## Mean nearest-neighbour distance and degree of spin polarisation near the Fermi level across a set of crystals of three elements

The table below lists the calculated mean nearest-neighbour distance and degree of spin polarisation near the Fermi level of 9 crystals of three elements, obtained with AM05 in VASP.

| crystal | mean nearest-neighbour distance (Å) | degree of spin polarisation (%) |
|---|---|---|
| NaVS2 (P-3m1) | 2.5289 | 97 |
| PaBaO3 (cubic perovskite) | 2.4064 | 87 |
| MnGaRh2 (Heusler) | 2.5818 | 86 |
| FeIr2Sn3 (Cmmm) | 2.6703 | 67 |
| FeRu2Sn (Heusler) | 2.6557 | 45 |
| MgVN2 (P6_3/mmc) | 2.0556 | 25 |
| Zr3Mn3Sn2 (P-6m2) | 2.9407 | 15 |
| CrWN2 (Imm2) | 2.0592 | 15 |
| PtReSb (half-Heusler) | 2.6583 | 9 |

Among these crystals, NaVS2 has the highest degree of spin polarisation near the Fermi level at 97 %, while PtReSb has the lowest at 9 %. No obvious connection between the mean nearest-neighbour distance and the degree of spin polarisation near the Fermi level emerges from these values. Compare FeIr2Sn3 (mean nearest-neighbour distance 2.6703 Å, degree of spin polarisation near the Fermi level 67 %) with PtReSb (mean nearest-neighbour distance 2.6583 Å, degree of spin polarisation near the Fermi level 9 %): nearly equal in mean nearest-neighbour distance, yet clearly apart in degree of spin polarisation near the Fermi level.